**Values of band gaps calculated for crystals of space group R3 that contain nitrogen**

For 6 crystals of space group R3 that contain nitrogen, the band gaps given below were calculated with AM05 in Quantum ESPRESSO. All structures were first relaxed with r2SCAN and then used for these calculations. The mean atomic mass requires no calculation, since the formula alone fixes it.

\begin{tabular}{lrr}
\hline
crystal & band gap (eV) & mean atomic mass (u) \\
\hline
Hf3Si3N8 & 2.724 & 52.27 \\
Ga2BN3 & 2.574 & 32.05 \\
AlGa2N3 & 2.540 & 34.74 \\
Zr3Si3N8 & 2.385 & 33.57 \\
Ga2InN3 & 0.784 & 49.38 \\
Ga2AsN3 & 0.000 & 42.73 \\
\hline
\end{tabular}

Among these crystals, the band gap is largest for Hf3Si3N8 (2.724 eV) and smallest for Ga2AsN3 (0.000 eV). Across the table, the mean atomic mass varies without evident dependence on the band gap.

Measured band gaps are usually larger than those obtained with AM05.